### Fermi velocity and mean nearest-neighbour distance of crystals that contain copper

I calculated the Fermi velocity and mean nearest-neighbour distance of 12 crystals that contain copper with PBEsol in CP2K, and the table below lists the results.

```
crystal    structure  mean Fermi velocity (×10⁵ m/s)  mean nearest-neighbour distance (Å)
CuO      zinc blende                            2.87                                 1.94
Cu2PBr           R3m                            4.65                                 2.26
Cu2AsCl         P3m1                            4.71                                 2.36
Cu3Ir           Cmmm                            5.11                                 2.49
Cu3Pt           C2/m                            6.38                                 2.55
NbAlCu2       P4/mmm                            4.95                                 2.58
InCuTe2          R3m                            4.09                                 2.65
CdCu       CsCl type                           14.08                                 2.73
ZrCdCu2      Heusler                            5.68                                 2.74
CuPd2Sn       P4/mmm                            6.82                                 2.79
In3Cu           C2/m                           10.39                                 2.81
CuBiTe2         R-3m                            7.09                                 2.91
```

- The Fermi velocity ranges from 2.87 ×10⁵ m/s for CuO to 14.08 ×10⁵ m/s for CdCu.
- As a rule, a higher Fermi velocity goes with a larger mean nearest-neighbour distance in this table.
- Compare Cu3Ir with InCuTe2: the first has the higher Fermi velocity (5.11 ×10⁵ m/s against 4.09 ×10⁵ m/s) and still the smaller mean nearest-neighbour distance (2.49 Å against 2.65 Å).